Computed values of lattice parameter b and maximum zone-centre phonon frequency without LO shift for crystals of space group Pnnm

Calculations with r2SCAN in VASP 6.6.1 were carried out for 12 crystals of space group Pnnm, and the resulting lattice parameter b and maximum zone-centre phonon frequency without LO shift are tabulated below.

| crystal | b (Å) | max. phonon at Γ, no LO shift (cm⁻¹) |
|---|---|---|
| RuP2 | 5.8987 | 506.1 |
| OsSb2 | 6.7215 | 233.6 |
| OsP2 | 5.9108 | 538.6 |
| CaBr2 | 6.9341 | 211.1 |
| NiSb2 | 6.3107 | 238.8 |
| RuAs2 | 6.2047 | 302.9 |
| RuSb2 | 6.7144 | 243.8 |
| OsAs2 | 6.2104 | 323.8 |
| SrCl2 | 6.6544 | 230.7 |
| MgCl2 | 6.0413 | 320.1 |
| FeS2 | 5.4010 | 456.9 |
| FeSe2 | 5.7589 | 317.7 |

- The highest maximum zone-centre phonon frequency without LO shift in the table is found for OsP2, at 538.6 cm⁻¹, and the lowest maximum zone-centre phonon frequency without LO shift for CaBr2, at 211.1 cm⁻¹.
- Crystals with a higher maximum zone-centre phonon frequency without LO shift are generally found to have a smaller lattice parameter b, although the trend is not followed in every case.
- The trend does not hold for OsP2 and FeS2: although OsP2 has the higher maximum zone-centre phonon frequency without LO shift of the two (538.6 cm⁻¹ against 456.9 cm⁻¹), its lattice parameter b of 5.9108 Å is larger than the 5.4010 Å of FeS2.